## Germanium-doped crystals and their change in volume per atom, distance to the site's neighbours and substitution energy

We calculated the change in volume per atom, distance to the site's neighbours and substitution energy of 8 germanium-doped crystals with r2SCAN+rVV10, using the unnamed code, and the results are listed below.

\begin{tabular}{lrrrrr}
\hline
crystal & crystal structure & defect & change in volume (\%) & mean distance to neighbours (Å) & substitution energy (eV) \\
\hline
ScGa2InO6 & P-3m1 & Ge-doped, cell of 30 atoms & 1.00 & 1.8661 & 2.408 \\
SnO & P4/nmm & Ge-doped, cell of 32 atoms & -1.11 & 2.0685 & 0.665 \\
ZrHfC2 & R-3m & Ge-doped, cell of 64 atoms & 1.67 & 2.4942 & 3.116 \\
CoSi2 & fluorite & Ge-doped, cell of 24 atoms & 3.65 & 2.5157 & 2.534 \\
TaAl5Rh4 & P4/mmm & Ge-doped, cell of 40 atoms & 0.24 & 2.5539 & 1.866 \\
Ga2In2Se3S & P3m1 & Ge-doped, +1\% biaxial strain in the (0001) plane, cell of 32 atoms & -0.02 & 2.5936 & 1.657 \\
HgTe & zinc blende & Ge-doped, cell of 32 atoms & 0.56 & 2.8655 & 1.093 \\
InAg3 & Cu3Au type & Ge-doped, cell of 32 atoms & -0.44 & 2.9118 & 0.829 \\
\hline
\end{tabular}

The highest substitution energy in the table belongs to Ge-doped ZrHfC2 (3.116 eV). The lowest substitution energy belongs to Ge-doped SnO (0.665 eV). If you compare pairs of crystals, the one with the larger change in volume per atom mostly also has the higher substitution energy. Compare Ge-doped CoSi2 with Ge-doped ZrHfC2: Ge-doped CoSi2 has a larger change in volume per atom (3.65 % versus 1.67 %), and still its substitution energy of 2.534 eV is lower than the 3.116 eV of Ge-doped ZrHfC2. These are neutral defects. Atoms removed or added are exchanged with the pure elements, and the energies refer to that.